Current results on mean nearest-neighbour distance, band gap and Debye temperature for crystals of space group P4_2/mnm

Below are the mean nearest-neighbour distance, band gap and Debye temperature for 12 crystals of space group P4_2/mnm. I obtained every value from PBEsol calculations run in VASP.

```
crystal  mean nearest-neighbour distance (Å)  band gap (eV)  elastic Debye temperature (K)
ZnO                                   1.9417           0.69                            354
InP                                   2.5266           0.71                            242
Ge                                    2.4557           0.86                            304
GaP                                   2.3365           1.05                            355
ZnSe                                  2.4207           1.37                            224
GeO2                                  1.8855           1.56                            730
GaN                                   1.9157           1.90                            566
MnF2                                  2.0810           2.06                            375
Ta2ZnO6                               1.9933           2.80                            469
AlN                                   1.8671           3.76                            834
SiO2                                  1.7680           5.32                           1170
BeO                                   1.6180           7.05                           1140
```

On the whole, a lower Debye temperature is mostly found in the crystals whose mean nearest-neighbour distance is larger. I note an exception in MnF2 compared with ZnO: its mean nearest-neighbour distance is larger (2.0810 Å versus 1.9417 Å), while its Debye temperature is higher (375 K versus 354 K).